# Worked example: formation energy, Poisson's ratio, transverse speed of sound and volume per atom of crystals that contain zinc

For this exercise we take 16 crystals that contain zinc and tabulate their formation energy, Poisson's ratio, transverse speed of sound and volume per atom, values that were calculated with SevenNet-l3i5 using SevenNet.

```
crystal,structure,formation energy (eV/atom),Poisson's ratio,transverse speed of sound (km/s),volume per atom (Å³)
ZnCu2GeTe4,Ama2,-0.1597,0.36,1.6,28.33
ZnCu2GeTe4,Aem2,-0.1689,0.35,1.6,28.25
Zn2SiGeP4,I-4,-0.2788,0.30,3.0,19.97
ZnAg2SiS4,Pmn2_1,-0.4932,0.37,2.0,21.40
Zn4CdTe4Se,R3m,-0.4981,0.32,1.8,29.63
Zn4TeSeS2,Pm,-0.6548,0.34,2.1,23.39
Zn7SeS6,R3m,-0.7984,0.32,2.6,20.72
ZnCu2SiO4,P-3m1,-1.0381,0.39,2.5,10.94
MgZnRh4O8,F-43m,-1.0691,0.41,2.3,11.57
MgZnCdO3,P1,-1.6757,0.36,2.5,13.77
MgZnO2,Cm,-2.0366,0.34,3.2,12.33
ScZnInO4,R3m,-2.1770,0.34,3.1,13.09
MgZnSi2O6,Cm,-2.3069,0.36,3.4,9.82
Zr3HfZn4O12,R3,-2.5304,0.31,3.1,12.11
MgScZnAl3O8,R3m,-2.8431,0.29,4.7,10.37
Sc4ZnCdO8,F-43m,-2.8650,0.32,3.6,12.84
```

The formation energy and the transverse speed of sound tend to move in opposite directions: where the formation energy is higher, the transverse speed of sound is usually lower. A case that runs against it is Zn2SiGeP4, whose formation energy of -0.2788 eV/atom exceeds the -1.0691 eV/atom of MgZnRh4O8, while its transverse speed of sound of 3.0 km/s is higher than the value for MgZnRh4O8, 2.3 km/s. The 3 crystals that contain scandium have a mean transverse speed of sound of 3.8 km/s, while the others average 2.4 km/s.